These 7 films that contain manganese are listed with their net spin moment per atom and work function, which we calculated with PBE in CP2K 2026.2.

| crystal | crystal structure | film | net moment per atom (μB) | work function (eV) |
|---|---|---|---|---|
| Mn3Fe3Pt2(111) | – | 9 Å, Mn at the surface | 2.6 | 4.650 |
| MnSb(11-20) | NiAs type | 4.1 Å | 1.6 | 4.513 |
| MnPt3(111) | Cu3Au type | 4.5 Å | 1.2 | 5.071 |
| Mg2MnAu(0001) | – | 8 Å, Mn at the surface | 1.1 | 3.630 |
| MnSi(001) | P2_13 | 9.0 Å | 0.8 | 4.425 |
| Hf5Mn2Al3(11-20) | – | 8 Å, Mn at the surface | 0.5 | 3.110 |
| MnRuP2(010) | Pmc2_1 | 6.1 Å | 0.4 | 4.319 |

Looking at net spin moment per atom, the range runs from 0.4 μB for MnRuP2(010) up to 2.6 μB for Mn3Fe3Pt2(111). Crystals with a larger work function tend to have a larger net spin moment per atom as well, though not in every case. Take MnPt3(111) and Mn3Fe3Pt2(111): the work function is larger for MnPt3(111) (5.071 eV against 4.650 eV), but the net spin moment per atom is smaller (1.2 μB against 2.6 μB).